The 11 crystals of three elements in the table are listed with their formation energy, density and volume per atom. These were obtained from calculations with SevenNet-l3i5+D3(BJ) in SevenNet. The mean atomic mass is not a calculated result. It follows from the formula.

```
crystal,structure,formation energy (eV/atom),density (g/cm³),volume per atom (Å³),mean atomic mass (u)
Bi2Te2Se,R-3m,-0.32,7.89,31.656,150
ScInN2,Fd-3m,-0.97,6.48,12.035,47
GaAgSe2,I-42d,-0.40,5.62,24.764,84
In5As3P2,R3m,-0.18,5.22,27.360,86
TiGeO4,Cmmm,-2.39,5.08,10.049,31
CuInS2,I-42d,-0.55,4.82,20.892,61
Mg3ZnF8,Immm,-3.30,3.56,11.288,24
Mg2SeS,R3m,-1.35,2.76,24.006,40
Na2CO3,C2/m,-1.82,2.58,11.360,18
SiGeO4,P-6m2,-2.13,2.40,19.030,27
Li2CO3,C2/c,-1.96,2.10,9.740,12
```

In the table, Bi2Te2Se has the largest volume per atom, at 31.656 Å³, and Li2CO3 has the smallest volume per atom, at 9.740 Å³. The mean atomic mass and the volume per atom tend to rise together. TiGeO4 and Na2CO3 run against this tendency. TiGeO4 has the higher mean atomic mass, 31 u against 18 u, but its volume per atom, 10.049 Å³, is smaller than the 11.360 Å³ of Na2CO3.